## Table of density, formation energy, mean nearest-neighbour distance and maximum atomic spin moment for crystals of space group R-3m that contain iron

This table lists the density, formation energy, mean nearest-neighbour distance and maximum atomic spin moment of 10 crystals of space group R-3m that contain iron, calculated with PBEsol in the unnamed code.

```
crystal,density (g/cm³),formation energy (eV/atom),mean nearest-neighbour distance (Å),max. spin moment of an atom (μB)
MgFeO2,4.9,-1.806,2.0944,3.39
Fe4C3O,7.1,0.070,1.9223,0.78
FeCo2Ni4,9.2,0.004,2.4451,2.41
MnFe2Ni12Pd,9.3,-0.043,2.4661,2.92
Fe2Ni2Ru,9.7,0.103,2.4707,2.13
Th2Fe17,9.7,-0.012,2.4369,2.28
MnFe2Ni12Pt,10.1,-0.066,2.4697,2.95
FeCo2Pd4,10.8,0.066,2.5935,2.90
ThFe3,11.0,-0.055,2.5817,2.21
FeCo2Pt4,16.7,-0.051,2.6078,2.88
```

Among these, FeCo2Pt4 has the highest density (16.7 g/cm³) and MgFeO2 has the lowest density (4.9 g/cm³). Crystals with a larger mean nearest-neighbour distance tend to have a higher density as well. Not every pair fits. The mean nearest-neighbour distance of MnFe2Ni12Pd is larger than that of Th2Fe17 (2.4661 Å against 2.4369 Å), and still the density of MnFe2Ni12Pd is lower (9.3 g/cm³ against 9.7 g/cm³). Here the density rises steadily as one element moves down its group: FeCo2Ni4 9.2 g/cm³, FeCo2Pd4 10.8 g/cm³, FeCo2Pt4 16.7 g/cm³. For the 3 crystals that contain cobalt, the mean density comes to 12.2 g/cm³. The remaining crystals average 8.8 g/cm³. Although the mean nearest-neighbour distance of ThFe3 (2.5817 Å) is close to that of FeCo2Pt4 (2.6078 Å), the density is quite different: 11.0 g/cm³ for ThFe3 and 16.7 g/cm³ for FeCo2Pt4.